This table covers 9 crystals that contain cadmium. It shows the effective electron mass, band gap and volume per atom of each. The values were computed with PBEsol, using VASP 6.6.1.

```
crystal            electron mass (mₑ)  band gap (eV)  volume per atom (Å³)
Mg4ZnCdO6 (C2/m)                0.276            2.2                10.099
Cd2GeSn2O8 (C2/m)               0.194            0.8                13.737
CdF2 (rutile)                   0.421            2.7                15.364
BaSrCdO3 (Imm2)                 0.378            0.7                17.464
Cd3Se2S (Cmc2_1)                0.073            0.7                27.045
ZnCdSiTe4 (Ama2)                0.671            1.3                31.375
MgCdHgTe3 (P3m1)                0.035            0.3                34.061
CdTe (P6_3mc)                   0.056            0.7                34.227
Cd5HgTe6 (P31m)                 0.039            0.4                34.295
```

Of all crystals here, CdF2 has the largest band gap. Its value is 2.7 eV. The smallest band gap is that of MgCdHgTe3, at 0.3 eV. The effective electron mass mostly grows with the band gap. A few crystals may break this pattern. An exception: Cd2GeSn2O8 has a band gap of 0.8 eV, above the 0.7 eV of BaSrCdO3. Its effective electron mass, 0.194 mₑ, is smaller than the 0.378 mₑ of BaSrCdO3. Consider the 4 crystals that contain tellurium. On average their band gap is 0.7 eV. The other crystals average 1.4 eV. The band gaps here come from PBEsol. Such band gaps are usually smaller than measured ones.